I ran PBEsol calculations in Quantum ESPRESSO on 6 films with (11-20) faces that contain palladium, and the table below collects their maximum atomic spin moment, mean nearest-neighbour distance and work function.

```
crystal          crystal structure                    film  max. spin moment of an atom (μB)  mean nearest-neighbour distance (Å)  work function (eV)
FePd(11-20)                   R-3m                   8.0 Å                             3.020                                 2.53                4.57
CoPd(11-20)                   R-3m                   5.3 Å                             2.067                                 2.43                4.63
CoPdO2(11-20)                 R-3m                   7.0 Å                             1.430                                 1.88                4.68
Ni2Pd(11-20)             CdI2 type                   3.9 Å                             0.910                                 2.38                4.72
NiPd(11-20)                   R-3m                   8.0 Å                             0.959                                 2.49                4.78
NiAu3Pd2(11-20)                  –  8 Å, Ni at the surface                             0.894                                 2.61                4.94
```

Of all entries, FePd(11-20) shows the largest maximum atomic spin moment, 3.020 μB. At the other end is NiAu3Pd2(11-20), with 0.894 μB. I see a tendency for a larger maximum atomic spin moment to go with a smaller work function. It is not without exceptions.

Compare NiPd(11-20) with Ni2Pd(11-20): NiPd(11-20) has the larger maximum atomic spin moment (0.959 μB versus 0.910 μB), but a work function (4.78 eV) that is larger than that of Ni2Pd(11-20) (4.72 eV). Mean maximum atomic spin moment: 0.921 μB for the 3 crystals that contain nickel, 2.172 μB for all others.